For 14 crystals that contain oxygen, the table gives the volume per atom and electronic permittivity as obtained from r2SCAN calculations carried out with the unnamed code.

```
crystal              volume per atom (Å³)  electronic relative permittivity
Na6S5O (P31m)                       21.01                               3.3
ZrHfSn2O8 (Pmm2)                    20.46                               2.9
MgZn4S3O2 (Imm2)                    16.30                               4.9
ThHf2O6 (C2/m)                      14.54                               4.0
Y2ScCu3O6 (C2/m)                    14.41                               4.9
HfO2 (I4_1/amd)                     14.01                               3.9
Na2O (antifluorite)                 13.84                               2.9
Ca2TaAlO6 (Fm-3m)                   11.27                               4.0
Hf3GeO8 (P-43m)                     10.65                               4.6
Al2SiGeO7 (Cm)                      10.43                               3.0
HfO2 (Pnma)                          9.91                               5.3
Li2PNO2 (Cmc2_1)                     9.51                               2.9
MgGeO3 (Cmcm)                        9.10                               3.6
TaHO3 (R-3c)                         8.92                               6.0
```

The largest volume per atom in the table belongs to Na6S5O (21.01 Å³), the smallest to TaHO3 (8.92 Å³). If the crystals are sorted by electronic permittivity, their volume per atom shows no clear pattern. The mean volume per atom is 10.06 Å³ for the 3 crystals that contain germanium and 14.02 Å³ for all other crystals in the table.

Not all of these crystals are necessarily possible to make, and calculations like these do not settle the matter. Some of them exist only on paper.